# Density and effective electron mass of crystals that contain oxygen

Here are 9 crystals that contain oxygen. We calculated their density and effective electron mass with LDA, using GPAW 26.7.0.

<table>
<tr><th>crystal</th><th>structure</th><th>density (g/cm³)</th><th>electron mass (mₑ)</th></tr>
<tr><td>Ca2ScTaO6</td><td>Fm-3m</td><td>5.41</td><td>0.51</td></tr>
<tr><td>ZrSnPb2O6</td><td>P4mm</td><td>8.83</td><td>0.33</td></tr>
<tr><td>TiO2</td><td>I4_1/amd</td><td>3.99</td><td>0.54</td></tr>
<tr><td>SnPbO3</td><td>Amm2</td><td>9.36</td><td>0.28</td></tr>
<tr><td>HfPbO3</td><td>cubic perovskite</td><td>10.58</td><td>0.26</td></tr>
<tr><td>BaZr2PbO6</td><td>Cm</td><td>7.35</td><td>0.60</td></tr>
<tr><td>Si3SnO8</td><td>R3m</td><td>2.38</td><td>0.75</td></tr>
<tr><td>LuAlO3</td><td>R3c</td><td>8.50</td><td>0.40</td></tr>
<tr><td>ScZnAlO4</td><td>Imma</td><td>4.66</td><td>0.39</td></tr>
</table>

Put the effective electron mass next to the density. Mostly, when one goes up, the other goes down. The trend isn't perfect. Compare BaZr2PbO6 with ScZnAlO4. Effective electron mass: 0.60 mₑ and 0.39 mₑ. Density: 7.35 g/cm³ and 4.66 g/cm³. So BaZr2PbO6 has the larger effective electron mass, but its density is higher. The effective electron mass runs from 0.26 mₑ for HfPbO3 up to 0.75 mₑ for Si3SnO8.